**Calculated distance to the site's neighbours and gap between filled and empty levels for rubidium-doped crystals**

For 10 rubidium-doped crystals, distance to the site's neighbours and gap between filled and empty levels were calculated with PBE in VASP 6.6.1 and are given in the table.

```json
[
  {"crystal": "CsLiSO4", "crystal structure": "P6_3", "defect": "Rb-doped, cell of 28 atoms", "mean distance to neighbours (Å)": 3.16, "gap between filled and empty levels (eV)": 5.38},
  {"crystal": "BaTiO3", "crystal structure": "R3m", "defect": "Rb-doped, −1.6% biaxial strain in the (0001) plane, cell of 35 atoms", "mean distance to neighbours (Å)": 2.89, "gap between filled and empty levels (eV)": 0.00},
  {"crystal": "K2LiAgS2", "crystal structure": "P-4m2", "defect": "Rb-doped, cell of 24 atoms", "mean distance to neighbours (Å)": 3.36, "gap between filled and empty levels (eV)": 1.40},
  {"crystal": "K5Sr2Sb3", "crystal structure": "I4/mmm", "defect": "Rb-doped, cell of 30 atoms", "mean distance to neighbours (Å)": 3.88, "gap between filled and empty levels (eV)": 0.45},
  {"crystal": "KNaTiF6", "crystal structure": "F-43m", "defect": "Rb-doped, cell of 36 atoms", "mean distance to neighbours (Å)": 3.02, "gap between filled and empty levels (eV)": 4.76},
  {"crystal": "K2PH4N", "crystal structure": "Pm", "defect": "Rb-doped, cell of 32 atoms", "mean distance to neighbours (Å)": 3.41, "gap between filled and empty levels (eV)": 2.01},
  {"crystal": "K6BrCl5", "crystal structure": "P2/m", "defect": "Rb-doped, cell of 24 atoms", "mean distance to neighbours (Å)": 3.30, "gap between filled and empty levels (eV)": 4.66},
  {"crystal": "CsHF2", "crystal structure": "I4/mcm", "defect": "Rb-doped, cell of 32 atoms", "mean distance to neighbours (Å)": 3.04, "gap between filled and empty levels (eV)": 6.52},
  {"crystal": "Cs2SnCl6", "crystal structure": "Fm-3m", "defect": "Rb-doped, cell of 36 atoms", "mean distance to neighbours (Å)": 3.75, "gap between filled and empty levels (eV)": 2.65},
  {"crystal": "Ba2ZrTiO6", "crystal structure": "Fm-3m", "defect": "Rb-doped, cell of 40 atoms", "mean distance to neighbours (Å)": 2.97, "gap between filled and empty levels (eV)": 0.00}
]
```

Sorting by gap between filled and empty levels gave no clear order in distance to the site's neighbours. The 3 crystals that contain caesium had a mean gap between filled and empty levels of 4.85 eV, the others one of 1.90 eV.